Data brief: mean nearest-neighbour distances of crystals that contain nitrogen

The table lists the mean nearest-neighbour distances of 16 crystals that contain nitrogen, calculated with rev-vdW-DF2 in VASP. Mean atomic masses are given for reference and follow from the formulae.

\begin{tabular}{lrrr}
\hline
crystal & structure & mean nearest-neighbour distance (Å) & mean atomic mass (u) \\
\hline
CuBiNCl & R3m & 2.3713 & 80 \\
Sn2NF & Pmn2\_1 & 2.2500 & 68 \\
InN & wurtzite & 2.1726 & 64 \\
Al2In2SbN3 & P3m1 & 2.0918 & 56 \\
AuBiHN & R3m & 2.0911 & 105 \\
AlBPN & P-6m2 & 2.0767 & 21 \\
Ga3B3Sb2N4 & P-6m2 & 2.0549 & 45 \\
Ga3B3As2N4 & P-6m2 & 1.9153 & 37 \\
AlBSbN & Cm & 1.8733 & 43 \\
Ga3B3P2N4 & P-6m2 & 1.8602 & 30 \\
SiGeN2 & P-6m2 & 1.8337 & 32 \\
Sc2AlB3N6 & P3m1 & 1.7952 & 19 \\
InB3As2N2 & Pmm2 & 1.6703 & 41 \\
B2AsN & C2/m & 1.6342 & 28 \\
B3SbN2 & P31m & 1.6021 & 30 \\
PdH12N6O4 & C2/m & 1.1292 & 12 \\
\hline
\end{tabular}

Where the mean nearest-neighbour distance is larger, the mean atomic mass is mostly higher too. AlBPN and InB3As2N2 run against this: AlBPN has the larger mean nearest-neighbour distance (2.0767 Å against 1.6703 Å), yet its mean atomic mass is lower, 21 u against 41 u. Down one group of the periodic table, the mean nearest-neighbour distance increases step by step: Ga3B3P2N4 1.8602 Å, Ga3B3As2N4 1.9153 Å, Ga3B3Sb2N4 2.0549 Å. Some of these crystals exist only on paper, and calculations like these do not show which of them can be made.